Using VASP at the LDA level, I obtained the band gap and mean nearest-neighbour distance for 9 films that contain oxygen, as tabulated below.

```
crystal,crystal structure,film,band gap (eV),mean nearest-neighbour distance (Å)
Na2SO4(010),Fddd,4.8 Å,4.644,1.71
TiO2(010),Pbcn,5.4 Å,2.748,1.82
Mg4ZnO5(001),Immm,22.1 Å,2.020,2.05
SrO(110),rock salt,7.2 Å,1.960,2.35
Hf3Ti2O10(100),–,"9 Å, Ti at the surface",1.519,1.96
LiInO(110),P4/mmm,10.4 Å,0.000,2.07
SiPbO4(100),Pmn2_1,9.0 Å,0.000,1.81
Li3CrAlCoO6(010),–,"8 Å, Cr at the surface",0.000,1.88
VO2(100),rutile,13.6 Å,0.000,1.83
```

The band gap does not follow the mean nearest-neighbour distance in any clear way here. For TiO2(010) and SiPbO4(100), the band gaps (2.748 eV and 0.000 eV) differ clearly, although the mean nearest-neighbour distances (1.82 Å and 1.81 Å) are nearly the same. In terms of mean nearest-neighbour distance, SrO(110) (2.35 Å) and Na2SO4(010) (1.71 Å) mark the two ends of the set.